## Worked example: band gaps of crystals of space group C2

In this exercise we work with 11 crystals of space group C2, whose band gaps were computed at the PBE level in GPAW with local orbitals. Unlike the other columns, the mean atomic mass comes from the chemical formula, not from the calculations.

| crystal | mean atomic mass (u) | band gap (eV) |
|---|---|---|
| SiO2 | 20 | 6.3 |
| Si2SnCO8 | 26 | 2.8 |
| ZnCdP2O7 | 32 | 3.1 |
| Zr3Ge3N8 | 43 | 1.6 |
| Si4Ge6SnPb | 73 | 0.0 |
| Ga5Sb2As3 | 82 | 0.0 |
| GeTe4C | 99 | 0.3 |
| MgHg3Ge2Se8 | 100 | 0.5 |
| Al3GaBi2Sb2 | 102 | 0.0 |
| AlGa3Bi2Sb2 | 112 | 0.0 |
| HgCdSe2 | 118 | 0.4 |

Among the crystals, 3 contain oxygen. Their mean band gap is 4.1 eV, while that of the others is 0.4 eV. As a rule, though not without exceptions, a higher mean atomic mass goes with a smaller band gap in this table. HgCdSe2 runs against this trend. Its mean atomic mass is higher than that of Si4Ge6SnPb (118 u against 73 u), yet its band gap is larger (0.4 eV against 0.0 eV).